Calculated density of states near the Fermi level, density, Fermi velocity and volume per atom of elemental crystals

This entry collects density of states near the Fermi level, density, Fermi velocity and volume per atom for 15 elemental crystals. The values come from RPBE calculations carried out in the unnamed plane-wave code.

| crystal | structure | DOS within 0.2 eV of the Fermi level (states/eV per atom) | density (g/cm³) | mean Fermi velocity (×10⁵ m/s) | volume per atom (Å³) |
|---|---|---|---|---|---|
| W | bcc | 0.448 | 18.70 | 8.014 | 16.327 |
| Au | fcc | 0.297 | 17.69 | 13.156 | 18.491 |
| Au | bcc | 0.296 | 17.65 | 13.616 | 18.534 |
| Ta | hcp | 1.328 | 15.77 | 4.732 | 19.049 |
| Ru | fcc | 1.135 | 11.96 | 6.542 | 14.032 |
| Pd | fcc | 2.311 | 11.21 | 2.643 | 15.768 |
| Co | fcc | 1.189 | 8.72 | 3.711 | 11.224 |
| Ni | fcc | 1.704 | 8.69 | 2.801 | 11.215 |
| Cu | fcc | 0.313 | 8.53 | 10.699 | 12.364 |
| Fe | bcc | 0.988 | 7.91 | 3.779 | 11.722 |
| Sb | bcc | 0.649 | 7.26 | 13.810 | 27.867 |
| In | hcp | 0.474 | 6.56 | 13.007 | 29.055 |
| In | bcc | 0.497 | 6.53 | 13.776 | 29.188 |
| Ti | hcp | 1.107 | 4.44 | 2.694 | 17.897 |
| Ca | fcc | 1.319 | 1.50 | 4.161 | 44.405 |

There is a broad tendency for the Fermi velocity to fall as the density of states near the Fermi level rises, with some exceptions. The tendency does not hold for Ta and Ti. Although Ta has a higher density of states near the Fermi level (1.328 states/eV per atom, against 1.107 states/eV per atom for Ti), its Fermi velocity of 4.732 ×10⁵ m/s is higher than the 2.694 ×10⁵ m/s of Ti. Of the crystals listed, Sb has the highest Fermi velocity (13.810 ×10⁵ m/s) and Pd the lowest (2.643 ×10⁵ m/s). Averaged over the 5 crystals that have the bcc structure, the Fermi velocity is 10.599 ×10⁵ m/s, compared with 6.415 ×10⁵ m/s for the others.

RPBE usually gives volumes slightly larger than measured, and so densities slightly too low.